**Volume per atom, shear modulus and Debye temperature: results for crystals that contain oxygen**

The table below lists volume per atom, shear modulus and Debye temperature for 10 crystals that contain oxygen, calculated with SevenNet-l3i5 in SevenNet 0.13.0.

| crystal | structure | volume per atom (Å³) | shear modulus (GPa) | elastic Debye temperature (K) |
|---|---|---|---|---|
| Li2Sn2O5 | Ccc2 | 15.78 | 19.27 | 296.36 |
| Ba4Zr3HfO12 | Im-3m | 15.27 | 90.67 | 497.96 |
| MgZn2Cd2HgO6 | Cm | 14.76 | 24.95 | 272.02 |
| Sr3ZrRuO7 | I4mm | 14.58 | 65.24 | 473.32 |
| Sr2ZrHfO6 | P4mm | 14.55 | 65.92 | 445.26 |
| LaYNb2O8 | C2 | 13.58 | 40.05 | 377.36 |
| RbLiTa2O6 | P4/mmm | 12.96 | 101.04 | 534.26 |
| HfTiNb2O8 | Cmm2 | 12.06 | 73.85 | 503.01 |
| Si2CO6 | C2 | 10.77 | 60.57 | 688.69 |
| NbAlO4 | P2_1/c | 9.66 | 115.86 | 732.29 |

The table shows a tendency for Debye temperature to be higher where shear modulus is higher. An exception: Ba4Zr3HfO12 has a shear modulus of 90.67 GPa against 60.57 GPa for Si2CO6, so the higher value, but a Debye temperature of 497.96 K against 688.69 K, which is lower. Of all entries, NbAlO4 shows the highest shear modulus and Li2Sn2O5 the lowest: 115.86 GPa against 19.27 GPa.